### Table of volume per atom and density for crystals that contain scandium

Calculations with PET-MAD-S 1.6 in UPET gave the volume per atom and density of 10 crystals that contain scandium. The table shows the results. The column for mean atomic mass does not come from the calculations. It is taken from the formula.

```
crystal      structure  volume per atom (Å³)  density (g/cm³)  mean atomic mass (u)
ScCuTe2           R-3m                  24.4            6.196                 90.93
ScAgGe           P-62m                  18.3            6.805                 75.15
ScAlIn4N6           Cm                  14.4            5.897                 51.27
Y4Sc3InN8         P2/m                  13.2            5.661                 44.84
Y2Sc4AlGaN8         P1                  11.7            5.017                 35.40
Sc3AlInN5         Imm2                  11.0            5.241                 34.67
Sc4AlInN6         C2/m                  11.1            5.077                 33.81
Sc5AlN6           P2/m                  10.8            4.305                 27.98
Sc2SiGeO7           Cm                  12.0            3.816                 27.51
Sc3Si6N11         P4bm                  11.3            3.351                 22.87
```

The volume per atom tends to follow the mean atomic mass. When the mean atomic mass is higher, the volume per atom is mostly larger. Sc3AlInN5 and Sc2SiGeO7 break the pattern. The mean atomic mass is 34.67 u for Sc3AlInN5 and 27.51 u for Sc2SiGeO7. The volume per atom is 11.0 Å³ for Sc3AlInN5 and 12.0 Å³ for Sc2SiGeO7, so that of Sc3AlInN5 is smaller. The volume per atom ranges from 10.8 Å³ for Sc5AlN6 to 24.4 Å³ for ScCuTe2. A mean volume per atom of 11.9 Å³ holds for the 7 crystals that contain nitrogen. The other crystals have a mean volume per atom of 18.2 Å³.